Calculated elastic constant C44, elastic constant C11, Young's modulus and maximum zone-centre phonon frequency without LO shift of 13 crystals that contain titanium. Method PET-MAD-S 1.6, program UPET.

| crystal | structure | C44 (GPa) | C11 (GPa) | Young's modulus (GPa) | max. phonon at Γ, no LO shift (cm⁻¹) |
|---|---|---|---|---|---|
| Cs2TiWCl6 | P-3m1 | 21 | 28.94 | 35 | 289.48 |
| TiWC | R3m | 27 | 404.33 | 195 | 674.16 |
| MgTiO3 | R-3 | 84 | 320.90 | 233 | 693.86 |
| TiNb4C2N3 | R3m | 151 | 377.01 | 283 | 609.44 |
| Ti2Ta | P3m1 | 24 | 194.39 | 104 | 266.80 |
| HfTi3C4 | P4/mmm | 161 | 461.62 | 417 | 673.57 |
| Ti2VCN2 | P3m1 | 186 | 459.02 | 386 | 637.51 |
| Li2TiWO6 | P4/m | 68 | 244.88 | 241 | 887.07 |
| TiRu2Mo | P4/mmm | 81 | 306.93 | 193 | 286.41 |
| TiTaAl6 | P-6m2 | 47 | 187.37 | 114 | 385.31 |
| Zr2TiNbN4 | P-6m2 | 152 | 487.78 | 428 | 670.52 |
| Sc3TiN4 | Pm-3m | 176 | 466.22 | 423 | 545.63 |
| TiRu2 | I4_1/amd | 84 | 223.55 | 123 | 277.17 |

Elastic constant C44 is highest for Ti2VCN2 (186 GPa) and lowest for Cs2TiWCl6 (21 GPa). On the whole, the higher the elastic constant C44, the higher the Young's modulus. An exception is Ti2VCN2: its elastic constant C44 is higher than that of Zr2TiNbN4 (186 GPa against 152 GPa), yet its Young's modulus is lower (386 GPa against 428 GPa). The same holds for TiRu2 against Li2TiWO6, where the elastic constant C44 is higher for TiRu2 (84 GPa against 68 GPa) while the Young's modulus is lower (123 GPa against 241 GPa).